# A table of volume per atom and Drude plasma energy for crystals of two elements

Below you will find 11 crystals of two elements, together with their volume per atom and Drude plasma energy. These numbers were calculated using the unnamed plane-wave code and r2SCAN. Only the mean atomic mass column was not calculated in this way: it is taken from the formula.

| crystal | volume per atom (Å³) | mean atomic mass (u) | Drude plasma energy (eV) |
|---|---|---|---|
| Ir2B (antifluorite) | 12.42 | 131.75 | 10.5 |
| Cu2Pt (CdI2 type) | 13.01 | 107.39 | 7.4 |
| CuPd (CsCl type) | 13.23 | 84.98 | 6.0 |
| VRu (CsCl type) | 13.31 | 76.01 | 6.1 |
| CuPt (P4/mmm) | 13.47 | 129.31 | 6.9 |
| AlRh (P3m1) | 14.36 | 64.95 | 6.2 |
| AgRh (P3m1) | 15.39 | 105.39 | 5.7 |
| Lu3N2 (R-3m) | 16.54 | 110.58 | 3.1 |
| ScAl3 (Cu3Au type) | 17.05 | 31.48 | 5.9 |
| SrPt2 (cubic Laves) | 19.93 | 159.26 | 4.5 |
| YGa2 (P6/mmm) | 20.83 | 76.12 | 4.8 |

Of the crystals in the table, Ir2B has the highest Drude plasma energy, at 10.5 eV, and Lu3N2 has the lowest, at 3.1 eV. Broadly speaking, where the Drude plasma energy is higher, the volume per atom is smaller.

Compared with CuPd, CuPt has the higher Drude plasma energy (6.9 eV against 6.0 eV), yet its volume per atom of 13.47 Å³ is larger than the 13.23 Å³ of CuPd. The Drude plasma energy of CuPd is 6.0 eV, very close to the 5.9 eV of ScAl3. Their volume per atom, on the other hand, is quite different, at 13.23 Å³ and 17.05 Å³.